## Table of elastic constant C13 and minimum optical phonon frequency for crystals that contain antimony

The table below lists the elastic constant C13 and minimum optical phonon frequency of 13 crystals that contain antimony, all calculated with PET-MAD-S 1.6 in UPET 0.3.1.

| crystal | C13 (GPa) | min. optical phonon at Γ (cm⁻¹) |
|---|---|---|
| Pb2SbBr (P4/mmm) | 20 | -42.35 |
| Ge2BiSb3Te8 (R3m) | 38 | 13.91 |
| GaIn3Sb4 (R3m) | 25 | 19.75 |
| Ga8Sb3As2P3 (P3m1) | 27 | 27.75 |
| Ba2SbI (P4/mmm) | 7 | 28.81 |
| Al2InBSb4 (R3m) | 31 | 31.65 |
| In5SbAs2P2 (I-4m2) | 45 | 40.05 |
| In4GeSb2Se (I-42m) | 38 | 40.20 |
| Al4GaSbAs4 (R3m) | 32 | 43.48 |
| Li2PbSbP (P4mm) | 27 | 44.79 |
| Ga2InSb3 (I-4m2) | 34 | 48.39 |
| BSbAsP (R3m) | 6 | 62.70 |
| Ca4GaSb (R-3m) | 23 | 73.49 |

Knowing the minimum optical phonon frequency of a crystal here tells you little about its elastic constant C13, since the two show no clear connection. Of all the crystals here, Ca4GaSb has the highest minimum optical phonon frequency (73.49 cm⁻¹), while Pb2SbBr has the lowest (-42.35 cm⁻¹).

The phonon table follows the common convention of printing imaginary frequencies as negative numbers. A structure with one or more of them is not stable in the form that was calculated.